Crystals that contain palladium and their calculated mean nearest-neighbour distance, elastic constant C44, elastic constant C11 and density

For 12 crystals that contain palladium, the table gives the mean nearest-neighbour distance, elastic constant C44, elastic constant C11 and density as obtained from MACE-MPA-0 calculations carried out with MACE.

```
crystal        structure  mean nearest-neighbour distance (Å)  C44 (GPa)  C11 (GPa)  density (g/cm³)
PdWGe              P-62m                                 2.53     113.25      327.4            13.41
CoPd2IrGe2        P4/nmm                                 2.42      16.77      184.7            11.19
Co2Ag5Pd2Sn3        P3m1                                 2.68      14.93      151.3             9.76
MnFeNi3Pd3          P4mm                                 2.56     105.90      231.9             9.48
NiPd2MoGe2         P-4m2                                 2.50      20.41      163.1             9.44
Fe6CoPd5          P4/mmm                                 2.65      95.83      221.2             9.40
Co3Ni2Pd            P3m1                                 2.48      89.38      344.9             9.38
CoPdGe              P3m1                                 2.47      40.52      156.6             9.37
CoNi6Pd           P4/mmm                                 2.49     127.10      289.4             9.29
CoPdPt2Si8          R-3m                                 2.43      22.03      164.2             6.96
Ti3Pd         Cu3Au type                                 2.85      28.26      103.4             6.35
BaLiPdH3        P6_3/mmc                                 2.04       6.96       73.2             4.75
```

Of the crystals listed, CoNi6Pd has the highest elastic constant C44, 127.10 GPa, and BaLiPdH3 the lowest, 6.96 GPa. As a rule, though not always, a crystal with a higher elastic constant C11 also has a higher elastic constant C44. CoPd2IrGe2 and CoPdGe show that the rule can fail. The elastic constant C11 is higher for CoPd2IrGe2 (184.7 GPa) than for CoPdGe (156.6 GPa), whereas the elastic constant C44 is lower for CoPd2IrGe2 (16.77 GPa) than for CoPdGe (40.52 GPa).